Here are 10 films with (010) faces. The mean nearest-neighbour distance and band gap in each row come from r2SCAN+rVV10 calculations run in the unnamed code.

| crystal | crystal structure | film | mean nearest-neighbour distance (Å) | band gap (eV) |
|---|---|---|---|---|
| ScAl2InO6(010) | P2_1/c | 5.1 Å | 1.84 | 2.8 |
| PdS2(010) | Pbca | 11.2 Å | 2.15 | 0.0 |
| SrW2O6(010) | C2/m | 13.2 Å | 1.93 | 1.7 |
| NiPtSiGe(010) | P2_1/m | 3.5 Å | 2.27 | 0.0 |
| Ni2SiGe(010) | Pmc2_1 | 11.2 Å | 2.27 | 0.0 |
| GaNiPdAs(010) | Pmn2_1 | 5.6 Å | 2.40 | 0.0 |
| FeAsSe(010) | P2_1/c | 8.7 Å | 2.28 | 0.0 |
| CoP2(010) | P2_1/c | 8.3 Å | 2.16 | 0.0 |
| ZrHfTiN3(010) | Imm2 | 9.0 Å | 2.14 | 0.0 |
| ScIn2Cu3O6(010) | C2/m | 14.8 Å | 1.89 | 0.8 |

Crystals with a larger band gap mostly have a smaller mean nearest-neighbour distance. ScIn2Cu3O6(010) and SrW2O6(010) are one counterexample. The band gap of SrW2O6(010) (1.7 eV) is larger than that of ScIn2Cu3O6(010) (0.8 eV), but the mean nearest-neighbour distance of SrW2O6(010) (1.93 Å) is larger than that of ScIn2Cu3O6(010) (1.89 Å). The mean nearest-neighbour distance ranges from 1.84 Å for ScAl2InO6(010) up to 2.40 Å for GaNiPdAs(010).